We calculated the density of states near the Fermi level and mean nearest-neighbour distance of 9 films with (10-10) faces with LDA, using VASP 6.6.1, and collected the results in the table below.

| crystal | crystal structure | film | DOS within 0.2 eV of the Fermi level (states/eV per atom) | mean nearest-neighbour distance (Å) |
|---|---|---|---|---|
| Ru(10-10) | hcp | 11.6 Å | 1.123 | 2.597 |
| Ru3Mo(10-10) | – | 9 Å, Mo at the surface | 1.058 | 2.605 |
| CoRu3(10-10) | – | 9 Å, Co at the surface | 1.303 | 2.511 |
| NiPt(10-10) | R-3m | 3.8 Å | 1.909 | 2.450 |
| W2Mo(10-10) | P-3m1 | 7.7 Å | 0.885 | 2.564 |
| W3Mo3Si2Ge4(10-10) | – | 8 Å, Si at the surface | 0.707 | 2.485 |
| AgAuSn2(10-10) | – | 7 Å, Sn at the surface | 0.555 | 2.734 |
| LiCu2Sn(10-10) | P6_3/mmc | 10.9 Å | 0.351 | 2.442 |
| AgAuPdSn(10-10) | – | 7 Å, Pd at the surface | 0.400 | 2.630 |

The mean nearest-neighbour distance and the density of states near the Fermi level show no clear relation in this table. NiPt(10-10) has the highest density of states near the Fermi level in the table, at 1.909 states/eV per atom. LiCu2Sn(10-10) has the lowest density of states near the Fermi level, at 0.351 states/eV per atom. NiPt(10-10) and LiCu2Sn(10-10) have nearly the same mean nearest-neighbour distance (2.450 Å and 2.442 Å) but clearly different density of states near the Fermi level (1.909 states/eV per atom and 0.351 states/eV per atom).